**Calculated volume per atom and density of crystals that contain silicon**

For 7 crystals that contain silicon, the table gives the volume per atom and density as r2SCAN+SOC calculations in the unnamed plane-wave code yield them. The mean atomic mass does not come from the calculations but follows directly from the formula.

| crystal | structure | volume per atom (Å³) | density (g/cm³) | mean atomic mass (u) |
|---|---|---|---|---|
| ZnSiP2 | I-42d | 18.914 | 3.41 | 39 |
| HfSiO4 | I4_1/amd | 10.771 | 6.95 | 45 |
| Zr2AlSi2 | Immm | 17.169 | 5.14 | 53 |
| Si3Ge4Sn | P-43m | 22.983 | 4.46 | 62 |
| MoSiGe | I4mm | 14.188 | 7.67 | 66 |
| PdRuSi2 | P4/mmm | 13.180 | 8.30 | 66 |
| Pd4SiGe3 | P2_1/m | 15.797 | 8.82 | 84 |

- Of all entries, Pd4SiGe3 shows the highest density (8.82 g/cm³), while ZnSiP2 shows the lowest (3.41 g/cm³).
- A higher density usually goes with a higher mean atomic mass, although the trend is not strict.
- HfSiO4 and Si3Ge4Sn run against this trend: HfSiO4 has the higher density (6.95 g/cm³ against 4.46 g/cm³), yet its mean atomic mass is lower, 45 u against 62 u.
- Although its atoms are heavier, Si3Ge4Sn is less dense than HfSiO4. The reason is the volume per atom, which is 22.983 Å³ for Si3Ge4Sn and 10.771 Å³ for HfSiO4.